**Crystals that contain oxygen compared by Young's modulus, volume per atom and transverse speed of sound**

We calculate the Young's modulus, volume per atom and transverse speed of sound of 9 crystals that contain oxygen with PET-OMat-S in UPET and collect the values in the table below.

| crystal | structure | Young's modulus (GPa) | volume per atom (Å³) | transverse speed of sound (km/s) |
|---|---|---|---|---|
| ZnSiO3 | R3c | 340.48 | 8.7 | 5.0 |
| Zr3WO8 | P1 | 232.03 | 12.0 | 3.6 |
| LaScAl2O6 | P-3m1 | 177.81 | 12.1 | 3.8 |
| Hf2FeAgO6 | R3 | 149.12 | 12.4 | 2.6 |
| NaFeBi2O6 | R3 | 119.75 | 14.1 | 2.6 |
| HfPbO3 | cubic perovskite | 223.13 | 14.3 | 2.9 |
| LaCrSO2 | P4/mmm | 174.19 | 15.1 | 3.5 |
| Y2O3 | P-4m2 | 145.98 | 15.9 | 3.5 |
| YClO | P4/nmm | 79.03 | 17.1 | 2.6 |

ZnSiO3 shows the smallest volume per atom, 8.7 Å³, and YClO the largest, 17.1 Å³. Crystals with a larger volume per atom mostly have a lower Young's modulus. Compare HfPbO3 with Hf2FeAgO6: HfPbO3 has the larger volume per atom (14.3 Å³ versus 12.4 Å³) but the higher Young's modulus (223.13 GPa versus 149.12 GPa).